Table of minimum direct gap and electron affinity for films that contain oxygen

For 15 films that contain oxygen, the table gives minimum direct gap and electron affinity as calculated with AM05 in SIESTA. These calculations use structures previously relaxed with PBEsol.

| crystal | crystal structure | film | minimum direct gap (eV) | electron affinity (eV) |
|---|---|---|---|---|
| HfTiO4(100) | P-42_1m | 7.1 Å | 2.61 | 4.79 |
| YTaO4(010) | P2/c | 5.4 Å | 4.63 | 2.81 |
| CdAs2O6(11-20) | P-31m | 7.3 Å | 1.52 | 5.91 |
| InHO2(100) | Pmn2_1 | 6.6 Å | 1.79 | 4.88 |
| TaAlO4(010) | Pbcn | 5.6 Å | 4.42 | 3.00 |
| CdSnO3(11-20) | R-3 | 11.0 Å | 1.11 | 5.62 |
| ZrO2(010) | Pnma | 3.4 Å | 4.37 | 2.74 |
| ZrHfO4(100) | Cmmm | 13.7 Å | 3.62 | 3.56 |
| Ga2O3(0001) | R-3c | 9.0 Å | 2.99 | 3.93 |
| InGaZnO4(11-20) | R3m | 6.6 Å | 1.80 | 4.50 |
| Ba2CaB2O6(100) | C2/m | 4.2 Å | 2.67 | 0.41 |
| TiO2(101) | P4_2/mnm | 5.0 Å | 2.51 | 4.26 |
| InAgGe2O6(11-20) | R-3 | 7.8 Å | 1.08 | 5.24 |
| VTlO3(010) | Pbcm | 16.4 Å | 2.69 | 4.02 |
| ZrTiO4(001) | C2/m | 12.9 Å | 3.00 | 4.95 |

- A larger minimum direct gap tends to go with a smaller electron affinity.
- Exceptions exist. For ZrHfO4(100), the minimum direct gap is 3.62 eV and the electron affinity 3.56 eV, for Ba2CaB2O6(100) they are 2.67 eV and 0.41 eV, so the minimum direct gap of ZrHfO4(100) is larger while its electron affinity is larger.
- One more counterexample is given by ZrTiO4(001) and TiO2(101). The minimum direct gap of ZrTiO4(001), 3.00 eV, is larger than the 2.51 eV of TiO2(101), yet the electron affinity of ZrTiO4(001), 4.95 eV, is larger than the 4.26 eV of TiO2(101).
- For Ba2CaB2O6(100), minimum direct gap 2.67 eV and electron affinity 0.41 eV, for VTlO3(010), 2.69 eV and 4.02 eV: close in minimum direct gap, clearly apart in electron affinity.